## Calculated layer spacing and energy above the bulk of sheets that contain sulfur

Calculated values of the layer spacing and energy above the bulk are given below for 17 sheets that contain sulfur. They were obtained with PET-MAD-S 1.6+D3(BJ), using UPET 0.3.1.

| crystal | form | layer spacing (Å) | energy above the bulk (J/m²) |
|---|---|---|---|
| Bi4Te2Se3S | 2 layers | 9.869 | 0.332 |
| In4Se3S | 2 layers | 8.401 | 0.309 |
| InS | 3 layers | 8.164 | 0.318 |
| GaInS2 | 2 layers | 7.850 | 0.313 |
| WMoTe2S2 | 2 layers | 6.644 | 0.527 |
| Sn4Te3SeS4 | 2 layers | 6.392 | 0.335 |
| WSeS | 5 layers | 6.384 | 0.485 |
| ReSeS | 2 layers | 6.355 | 0.417 |
| ScAuSeS | 3 layers | 6.296 | 0.425 |
| W3MoS8 | 2 layers | 6.140 | 0.537 |
| NbReMoS6 | 2 layers | 6.123 | 0.496 |
| Sn4Se5S3 | 3 layers | 6.100 | 0.312 |
| GeSnSe3S | 2 layers | 6.069 | 0.348 |
| SnSeS | 5 layers | 6.035 | 0.317 |
| HfSnS4 | 2 layers | 5.905 | 0.330 |
| TiSn4S10 | 2 layers | 5.896 | 0.347 |
| ZrSnS4 | 2 layers | 5.891 | 0.336 |

Among the crystals listed, Bi4Te2Se3S has the largest layer spacing, at 9.869 Å, whereas the smallest layer spacing, 5.891 Å, belongs to ZrSnS4. For these crystals, knowledge of the energy above the bulk gives no clear indication of the layer spacing. For InS and Sn4Se5S3 the energy above the bulk is practically the same, 0.318 J/m² against 0.312 J/m². The layer spacing, however, is 8.164 Å in the one case and 6.100 Å in the other.